The following table contains calculated values of the effective electron mass and minimum direct gap for 7 crystals of space group I4/mmm that contain oxygen. The calculations were performed in Quantum ESPRESSO 7.5 with LDA. Prior to these calculations, all structures were relaxed with PBEsol. The mean atomic mass is included for reference. It is determined by the formula, not by the calculations.

<table>
<tr><th>crystal</th><th>mean atomic mass (u)</th><th>electron mass (mₑ)</th><th>minimum direct gap (eV)</th></tr>
<tr><td>Ca2SiO4</td><td>25</td><td>0.606</td><td>4.99</td></tr>
<tr><td>CaO2</td><td>24</td><td>1.347</td><td>2.93</td></tr>
<tr><td>SrO2</td><td>40</td><td>0.590</td><td>2.70</td></tr>
<tr><td>BaO2</td><td>56</td><td>0.553</td><td>2.03</td></tr>
<tr><td>KAgO</td><td>54</td><td>0.551</td><td>1.65</td></tr>
<tr><td>KLiO</td><td>21</td><td>0.484</td><td>1.54</td></tr>
<tr><td>KCuO</td><td>40</td><td>0.542</td><td>1.36</td></tr>
</table>

The data indicate that effective electron mass and minimum direct gap tend to increase together. A larger effective electron mass is mostly accompanied by a larger minimum direct gap. The tendency is not followed by CaO2 and Ca2SiO4. Here CaO2 has the larger effective electron mass, 1.347 mₑ compared with 0.606 mₑ, while its minimum direct gap of 2.93 eV is smaller than the value of 4.99 eV for Ca2SiO4.